### Substitution energy, change in volume per atom and distance to the site's neighbours of point defects in crystals that contain potassium

For 18 point defects in crystals that contain potassium we calculated substitution energy, change in volume per atom and distance to the site's neighbours with PBEsol, using VASP, and collected the results in the table.

```
crystal    crystal structure                                                               defect  substitution energy (eV)  change in volume (%)  mean distance to neighbours (Å)
K2Se                  I4/mmm  Bi-doped, +1.5% biaxial strain in the (001) plane, cell of 24 atoms                     3.127                   2.1                             3.50
KNaI2                   R-3m                                           Te-doped, cell of 28 atoms                     2.744                   0.1                             3.38
RbKIBr                P4/mmm                                            S-doped, cell of 32 atoms                     2.755                  -1.7                             3.33
KBrO3                    R3m                                           Rb-doped, cell of 35 atoms                    -0.028                   0.8                             3.05
K2NaCl3                P-3m1                                            O-doped, cell of 24 atoms                     3.086                  -2.8                             2.92
KCdSb                 P4/nmm                                           Ga-doped, cell of 24 atoms                     0.210                   0.1                             2.86
KClO3                    R3m                                           Ba-doped, cell of 35 atoms                     0.278                  -2.4                             2.82
KBe2BO3F2                R32                                           Ra-doped, cell of 36 atoms                     0.990                   4.5                             2.77
KMgAs                 P6_3mc                                           Sb-doped, cell of 24 atoms                     0.979                   0.4                             2.76
KLiTe                 P4/nmm  Ni-doped, +1.5% biaxial strain in the (001) plane, cell of 24 atoms                     2.733                  -1.3                             2.70
Cs2KAgF6               Fm-3m                                           Rb-doped, cell of 40 atoms                     0.181                   1.4                             2.58
KN3                   I4/mcm   C-doped, +1.5% biaxial strain in the (001) plane, cell of 32 atoms                     2.225                   1.2                             2.57
KB6                    Pm-3m                                           Se-doped, cell of 28 atoms                    -0.140                   4.9                             2.06
K2SnAs2S6                P-3                                           Si-doped, cell of 33 atoms                     0.348                   3.0                             2.06
KNbO3                    R3m                                           Ta-doped, cell of 35 atoms                    -0.547                  -0.3                             1.93
K3Mo2IO7            P6_3/mmc                                            W-doped, cell of 26 atoms                    -0.274                   0.4                             1.79
K3BiO3                 P2_13                                           As-doped, cell of 28 atoms                    -1.309                  -1.5                             1.79
KPTeH2O3                  Cm                                           Si-doped, cell of 32 atoms                    -0.832                   1.4                             1.65
```

The highest substitution energy in the table belongs to Bi-doped K2Se, at 3.127 eV. At the other end is As-doped K3BiO3, with -1.309 eV. There is a tendency for the substitution energy to be higher in crystals whose distance to the site's neighbours is larger.

Rb-doped KBrO3 and C-doped KN3 go against this. The distance to the site's neighbours is 3.05 Å for Rb-doped KBrO3 and 2.57 Å for C-doped KN3, while the substitution energy is -0.028 eV for Rb-doped KBrO3 and 2.225 eV for C-doped KN3, so Rb-doped KBrO3 has the lower substitution energy despite its larger distance to the site's neighbours. For the 7 crystals that contain oxygen, the mean substitution energy is -0.246 eV. For all other crystals it is 1.659 eV. With a distance to the site's neighbours of 2.58 Å for Rb-doped Cs2KAgF6 and 2.57 Å for C-doped KN3, the two are close in distance to the site's neighbours. Their substitution energies, 0.181 eV and 2.225 eV, are clearly apart.

All defects here are neutral. Their energies are given for atoms exchanged with the pure elements.